### Comparing band gap, volume per atom and density across crystals that contain sulfur

We calculated the band gap, volume per atom and density of 17 crystals that contain sulfur with PBEsol. The calculations were run in SIESTA. The results are in the table. The mean atomic mass follows from the formula alone. It is not a result of the calculations.

```
crystal,structure,mean atomic mass (u),band gap (eV),volume per atom (Å³),density (g/cm³)
Hg2TeS,P3m1,140,0.00,30.1,7.72
CdHg2Se2S,Imm2,117,0.00,27.7,7.03
HfS,WC type,105,0.00,16.7,10.47
Cd12TeSe9S2,Cm,94,0.73,28.5,5.46
Au3PS4,Pmn2_1,94,0.90,20.7,7.51
Cs4Ge3S3,Fmm2,85,0.00,35.5,3.95
Zn4Te3S,P-43m,85,1.13,26.3,5.34
GaCuTeS,I2_12_12_1,73,0.40,22.6,5.38
Mn2CdSe2S,Imm2,69,0.37,24.8,4.60
Mg2ZnHgSe2S2,Amm2,67,1.35,24.5,4.56
ZrS,zinc blende,62,0.00,23.0,4.45
Ge2SnS3,P-3m1,60,0.00,21.0,4.75
Sn2SN2,P6_3/mmc,59,0.00,15.4,6.43
Zn5SeS4,I-4m2,53,1.99,20.2,4.39
MgZn2CdS4,Pm,49,2.06,21.3,3.85
Al2CdS4,I-4,42,2.92,22.1,3.17
Na2S,antifluorite,26,2.49,23.2,1.86
```

There is a trend in the table. Crystals with a higher mean atomic mass tend to have a higher density. Cs4Ge3S3 and Sn2SN2 go against this trend. The mean atomic mass of Cs4Ge3S3 is higher (85 u against 59 u). But its density is lower (3.95 g/cm³ against 6.43 g/cm³). Cs4Ge3S3 has heavier atoms than Sn2SN2, but it is less dense. The reason is that its atoms take up more room. The volume per atom is 35.5 Å³ for Cs4Ge3S3 and 15.4 Å³ for Sn2SN2.